Using the unnamed code with PBE+D3(BJ), maximum shift of a host atom and outward shift of the neighbours were calculated for 9 tantalum vacancies. The table gives the results.

```
crystal,crystal structure,defect,max. shift of a host atom (Å),mean outward shift of neighbours (Å)
TaBiS4,Cm,"Ta vacancy, cell of 35 atoms",1.01,-0.1
TaSnSe4,P2/m,"Ta vacancy, cell of 23 atoms",0.71,0.2
Ta2WMoS8,Cm,"Ta vacancy (site 1 of 2), cell of 23 atoms",0.64,0.1
Ta2PdSe3S3,Cm,"Ta vacancy (next to 3 S and 4 Se), cell of 26 atoms",0.58,0.1
TaWSe3S,P3m1,"Ta vacancy, cell of 23 atoms",0.14,0.0
TaMoSe4,P-6m2,"Ta vacancy, cell of 23 atoms",0.10,0.0
TaSe2,P6_3/mmc,"Ta vacancy, cell of 23 atoms",0.09,0.0
TaMoS4,P-6m2,"Ta vacancy, +1% biaxial strain in the (0001) plane, cell of 23 atoms",0.07,0.0
TaWS4,P-3m1,"Ta vacancy, cell of 47 atoms",0.07,0.0
```

Here the maximum shift of a host atom gives no useful hint about the outward shift of the neighbours.